**Calculated formation energy, lattice parameter a and band gap of crystals of space group I-4m2 that contain tellurium**

Here we look at 10 crystals of space group I-4m2 that contain tellurium. Their formation energy, lattice parameter a and band gap were calculated in Quantum ESPRESSO 7.5 with PBEsol, and the table below shows the results. The mean atomic mass is included for comparison. It follows from the formula rather than from any calculation.

```
crystal      formation energy (eV/atom)   a (Å)  mean atomic mass (u)  band gap (eV)
GeBiSbTe4                       -0.0270  6.0798                130.54          0.000
Hg5Te3Se2                       -0.1369  4.5314                154.37          0.000
MgHg4Te3Se2                     -0.3373  4.5126                136.74          0.000
Cd5TeSe4                        -0.5108  4.3748                100.55          0.339
Cd5TeSe2S2                      -0.5277  4.3026                 91.17          0.388
Cd5Te4Se                        -0.3986  4.5483                115.14          0.512
MgCd4Te3Se2                     -0.5613  4.4901                101.47          0.685
MgScTe2I                        -0.8762  4.3298                 90.27          0.772
BeCd2Te2Se                      -0.3851  4.2418                 94.67          0.917
MgZn4Te3Se2                     -0.5935  4.2257                 82.66          1.137
```

Of all the crystals here, GeBiSbTe4 has the largest lattice parameter a (6.0798 Å), while MgZn4Te3Se2 has the smallest (4.2257 Å). There is a general tendency in the table for the mean atomic mass to increase as the lattice parameter a increases. You can see an exception in GeBiSbTe4 and Hg5Te3Se2: GeBiSbTe4 has the larger lattice parameter a of the two, 6.0798 Å compared with 4.5314 Å, and still its mean atomic mass (130.54 u) is lower than that of Hg5Te3Se2 (154.37 u). If we follow one element down its group of the periodic table, keeping the rest fixed, the lattice parameter a rises at each step: MgZn4Te3Se2 4.2257 Å, MgCd4Te3Se2 4.4901 Å, MgHg4Te3Se2 4.5126 Å. In lattice parameter a, MgHg4Te3Se2 and MgCd4Te3Se2 hardly differ (4.5126 Å against 4.4901 Å). In mean atomic mass, however, they do: 136.74 u for MgHg4Te3Se2, 101.47 u for MgCd4Te3Se2.